## A computational survey of band gap, formation energy and volume per atom in crystals that contain caesium

I calculated the band gap, formation energy and volume per atom of 9 crystals that contain caesium with WC in SIESTA and list the results in the table below.

```
crystal,structure,band gap (eV),formation energy (eV/atom),volume per atom (Å³)
CsRbHfF6,P3m1,7.49,-3.7085,17.6
Cs2BrF,Heusler,4.87,-2.3197,31.6
CsBr,rock salt,4.60,-2.1336,46.3
Cs2GeSnBr6,P4/m,0.36,-1.4474,35.8
Cs2LiGaI6,P4/mmm,0.00,-1.4331,37.4
Cs2CuBiBr6,P4/mmm,0.00,-1.2747,34.2
CsSnI3,cubic perovskite,0.22,-1.2234,47.6
CsNaSe,P4/nmm,1.38,-0.9338,35.8
Cs4NiPdBi4,C2/m,0.00,-0.3712,38.2
```

A larger band gap mostly goes along with a lower formation energy in this set. Compare CsNaSe and Cs2LiGaI6. The band gap of CsNaSe is larger (1.38 eV against 0.00 eV), but its formation energy is higher (−0.9338 eV/atom against −1.4331 eV/atom), contrary to the tendency.